## Comparison of distance to the site's neighbours and density of states near the Fermi level across point defects in crystals that contain magnesium

For 12 point defects in crystals that contain magnesium, the distance to the site's neighbours and density of states near the Fermi level were calculated with PBEsol, using VASP, and the results are collected in the following table.

```json
[
  {"crystal": "MgZnAg6", "crystal structure": "P4/mmm", "defect": "Al-doped, cell of 32 atoms", "mean distance to neighbours (Å)": 2.844, "DOS within 0.4 eV of the Fermi level (states/eV per atom)": 0.277},
  {"crystal": "Mg3AlPt2", "crystal structure": "Fd-3m", "defect": "Cu-doped, cell of 24 atoms", "mean distance to neighbours (Å)": 2.789, "DOS within 0.4 eV of the Fermi level (states/eV per atom)": 0.365},
  {"crystal": "Mg2Ag2CO", "crystal structure": "R3m", "defect": "P-doped, −0.8% biaxial strain in the (0001) plane, cell of 24 atoms", "mean distance to neighbours (Å)": 2.473, "DOS within 0.4 eV of the Fermi level (states/eV per atom)": 0.251},
  {"crystal": "Mg3Sb2As2P2", "crystal structure": "Cmm2", "defect": "12.5% Si", "mean distance to neighbours (Å)": 2.759, "DOS within 0.4 eV of the Fermi level (states/eV per atom)": 0.285},
  {"crystal": "MgHfB4", "crystal structure": "Pmmm", "defect": "Ag-doped, cell of 24 atoms", "mean distance to neighbours (Å)": 2.541, "DOS within 0.4 eV of the Fermi level (states/eV per atom)": 0.219},
  {"crystal": "Mg", "crystal structure": "hcp", "defect": "6.25% Ag", "mean distance to neighbours (Å)": 3.078, "DOS within 0.4 eV of the Fermi level (states/eV per atom)": 0.389},
  {"crystal": "MgCuBi", "crystal structure": "half-Heusler", "defect": "Sn-doped, cell of 24 atoms", "mean distance to neighbours (Å)": 2.668, "DOS within 0.4 eV of the Fermi level (states/eV per atom)": 0.179},
  {"crystal": "Mg16ScAl12", "crystal structure": "I-43m", "defect": "Sn-doped, cell of 29 atoms", "mean distance to neighbours (Å)": 3.273, "DOS within 0.4 eV of the Fermi level (states/eV per atom)": 0.406},
  {"crystal": "MgBC", "crystal structure": "P-6m2", "defect": "12.5% Cl", "mean distance to neighbours (Å)": 1.842, "DOS within 0.4 eV of the Fermi level (states/eV per atom)": 0.271},
  {"crystal": "Mg10InAs", "crystal structure": "Amm2", "defect": "5% Cd", "mean distance to neighbours (Å)": 3.117, "DOS within 0.4 eV of the Fermi level (states/eV per atom)": 0.391},
  {"crystal": "SrCaMg4", "crystal structure": "P6_3mc", "defect": "12.5% Cd", "mean distance to neighbours (Å)": 3.046, "DOS within 0.4 eV of the Fermi level (states/eV per atom)": 0.714},
  {"crystal": "Mg4GaBi", "crystal structure": "R-3m", "defect": "14.3% Pb", "mean distance to neighbours (Å)": 2.958, "DOS within 0.4 eV of the Fermi level (states/eV per atom)": 0.189}
]
```

At one end of the range lies SrCaMg4 with 12.5% Cd, whose density of states near the Fermi level of 0.714 states/eV per atom is the highest in the table. At the other end lies Sn-doped MgCuBi, with 0.179 states/eV per atom. Crystals with a larger distance to the site's neighbours are generally found to have a higher density of states near the Fermi level as well, although the trend is not followed in every case. Exceptions do occur. For Sn-doped MgCuBi, a distance to the site's neighbours of 2.668 Å is found together with a density of states near the Fermi level of 0.179 states/eV per atom, and for MgBC with 12.5% Cl, a distance to the site's neighbours of 1.842 Å together with a density of states near the Fermi level of 0.271 states/eV per atom. Thus Sn-doped MgCuBi has the larger distance to the site's neighbours, but its density of states near the Fermi level is lower. A similar distance to the site's neighbours does not guarantee a similar density of states near the Fermi level. For Mg with 6.25% Ag and SrCaMg4 with 12.5% Cd, the distance to the site's neighbours is 3.078 Å and 3.046 Å, but the density of states near the Fermi level is 0.389 states/eV per atom and 0.714 states/eV per atom.